The table covers 12 crystals of space group P2_1/m. Its columns give the formation energy and maximum atomic spin moment, computed with PBE in Quantum ESPRESSO 7.5.

| crystal | formation energy (eV/atom) | max. spin moment of an atom (μB) |
|---|---|---|
| Mn2CuAgAs2 | 0.00 | 3.336 |
| FeCo | −0.02 | 2.667 |
| MnGa2Mo | −0.04 | 2.610 |
| Co2NiIr | 0.03 | 1.853 |
| CoCuAg | 0.28 | 1.814 |
| MnCoB2 | −0.39 | 1.520 |
| CoNiCuSn | 0.02 | 1.336 |
| Ti4CoNiCu2 | −0.17 | 1.159 |
| LiV2O4 | −2.28 | 1.123 |
| FeCoB2 | −0.35 | 1.093 |
| HfVO4 | −2.85 | 0.722 |
| TiVO4 | −2.70 | 0.672 |

Here maximum atomic spin moment and formation energy mostly rise together. A larger maximum atomic spin moment usually comes with a higher formation energy. Mn2CuAgAs2 is an exception. Its maximum atomic spin moment is larger than that of CoCuAg (3.336 μB against 1.814 μB). Yet its formation energy is lower: 0.00 eV/atom against 0.28 eV/atom. The formation energy ranges from −2.85 eV/atom for HfVO4 to 0.28 eV/atom for CoCuAg. Split the table in two. The 3 crystals that contain vanadium have a mean formation energy of −2.61 eV/atom. The others have a mean of −0.07 eV/atom.